# Crystals that contain iron: Fermi velocity and maximum atomic spin moment

The table lists 7 crystals that contain iron with their Fermi velocity and maximum atomic spin moment. All values come from optB88-vdW calculations run in VASP 6.6.1. The geometries were fixed in advance. They had been relaxed with PBEsol.

| crystal | structure | mean Fermi velocity (×10⁵ m/s) | max. spin moment of an atom (μB) |
|---|---|---|---|
| FeNi | P4/mmm | 4.4 | 2.5 |
| CrFeAs2 | P-3m1 | 3.6 | 2.3 |
| CrFeSb2 | P-3m1 | 3.2 | 2.6 |
| CrFeBi2 | P-3m1 | 2.6 | 2.9 |
| V2MnFe | P4/mmm | 2.5 | 0.6 |
| MnFe3 | P4/mmm | 2.5 | 2.2 |
| FeNi | CsCl type | 2.5 | 2.6 |

Now compare the Fermi velocity with the maximum atomic spin moment. In this table there is no clear relation between them. In the series CrFeAs2 2.3 μB, CrFeSb2 2.6 μB, CrFeBi2 2.9 μB, one element is swapped for the next one down its group. Each swap raises the maximum atomic spin moment.